## Films with (110) faces compared by maximum atomic spin moment and work function

For 8 films with (110) faces, the maximum atomic spin moment and work function shown below come from calculations with PBE, run in VASP.

```
crystal,crystal structure,film,max. spin moment of an atom (μB),work function (eV)
CoSi(110),–,"10 Å, Co at the surface",0.607,4.83
Co(110),fcc,6.2 Å,1.839,4.50
AlFe2Sn(110),–,"8 Å, Sn at the surface",2.304,4.19
Fe3Si(110),Fm-3m,4.0 Å,2.716,4.64
Fe4Ni(110),I4/m,4.5 Å,2.914,4.03
CrAu4(110),I4/m,13.8 Å,3.638,4.92
MnGaFePt(110),F-43m,6.3 Å,3.639,4.67
Mn2Fe3Ni5(110),–,"9 Å, Mn at the surface",3.822,4.35
```

Mn2Fe3Ni5(110) tops the list for maximum atomic spin moment with 3.822 μB, while CoSi(110) comes last with 0.607 μB. Whatever connection there may be between work function and maximum atomic spin moment, it does not show up in these numbers. The 5 crystals that contain iron have a mean maximum atomic spin moment of 3.079 μB, the others one of 2.028 μB.